Listing of formation energy and transverse speed of sound for crystals of space group R-3m that contain silver

We calculate formation energy and transverse speed of sound for 8 crystals of space group R-3m that contain silver with SevenNet-l3i5, using SevenNet, and list them below.

| crystal | formation energy (eV/atom) | transverse speed of sound (km/s) |
|---|---|---|
| Cs3K2AgSb2 | −0.4079 | 1.172 |
| AgHF2 | −1.3338 | 1.066 |
| Cu3Ag2 | 0.0896 | 1.812 |
| AlAgTe2 | −0.2093 | 1.137 |
| InAgS2 | −0.3488 | 1.582 |
| EuAgO2 | −1.7815 | 1.826 |
| YAgF4 | −3.0841 | 1.977 |
| NiAg | 0.3004 | 2.156 |

Of all entries, NiAg has the highest formation energy, 0.3004 eV/atom, and YAgF4 the lowest, −3.0841 eV/atom. Sorted by formation energy, the crystals show no clear pattern in transverse speed of sound.